## Point defects in crystals that contain phosphorus and their calculated defect formation energy and maximum shift of a host atom

Each row is one of 9 point defects in crystals that contain phosphorus, and the columns give the defect formation energy and maximum shift of a host atom. The numbers are calculated, using PET-OMat-S as implemented in UPET 0.3.1.

```
crystal,crystal structure,defect,defect formation energy (eV),max. shift of a host atom (Å)
AlGa3P4,Amm2,"Al interstitial, cell of 33 atoms",2.73,2.318
AlB3Sb2P2,Cmm2,"P vacancy, cell of 31 atoms",0.54,2.275
Al4In2P5N,Cm,"Al vacancy (site 3 of 4), cell of 23 atoms",2.73,2.050
AlGa4P5,Cm,"P interstitial, cell of 31 atoms",3.08,1.117
Al6SbAs3P2,Cm,"Al vacancy (site 1 of 4), cell of 35 atoms",3.94,0.817
GaP,C2/m,"Ga interstitial, −1% biaxial strain in the (11-20) plane, cell of 37 atoms",2.58,0.176
AlGa3In2P6,P3m1,"Ga vacancy (site 2 of 3), cell of 35 atoms",4.19,0.078
Ga6Sb3AsP2,P3m1,"Ga-on-P antisite (site 1 of 2), cell of 36 atoms",1.65,0.074
In3AsP2,P3m1,"As-on-In antisite (next to 3 As and 1 P), cell of 24 atoms",1.38,0.070
```

Of all the crystals here, the Al interstitial in AlGa3P4 has the largest maximum shift of a host atom, at 2.318 Å, and the As-on-In antisite in In3AsP2 has the smallest, at 0.070 Å. In this table there is no clear connection between the defect formation energy and the maximum shift of a host atom. For the 6 crystals that contain aluminium, the maximum shift of a host atom averages 1.442 Å, compared with 0.107 Å for the remaining ones. All defects here are neutral. Their energies assume that atoms are exchanged with the pure elements.